The following table holds calculated values of the volume per atom, formation energy and density for 8 crystals that contain nitrogen. The calculations were done with SevenNet-0 in SevenNet 0.13.0. The mean atomic mass is listed for reference. It follows from the formula and is not a result of the calculations.

| crystal | structure | mean atomic mass (u) | volume per atom (Å³) | formation energy (eV/atom) | density (g/cm³) |
|---|---|---|---|---|---|
| Si3N4 | P31c | 20.04 | 10.67 | -1.15 | 3.118 |
| Sc2Al2GaN5 | Imm2 | 28.36 | 12.37 | -1.30 | 3.808 |
| Ti4CN | P2/c | 36.25 | 13.01 | -1.04 | 4.625 |
| YSc4In2N7 | Cm | 42.60 | 12.37 | -1.28 | 5.717 |
| ZnSnN2 | Pna2_1 | 53.03 | 14.04 | -0.01 | 6.272 |
| MoN | P-62m | 54.98 | 11.11 | -0.21 | 8.220 |
| Sr6TeCN2 | P4/mmm | 69.33 | 26.52 | -0.37 | 4.341 |
| Al2In2Sb2PN | P3m1 | 71.51 | 25.40 | -0.09 | 4.675 |

Of all crystals listed, ZnSnN2 has the highest formation energy, at -0.01 eV/atom, and Sc2Al2GaN5 the lowest, at -1.30 eV/atom. Where the formation energy is higher, the mean atomic mass is mostly higher too. An exception is seen with ZnSnN2 and Sr6TeCN2: ZnSnN2 has the higher formation energy (-0.01 eV/atom against -0.37 eV/atom), yet its mean atomic mass (53.03 u) is lower than that of Sr6TeCN2 (69.33 u).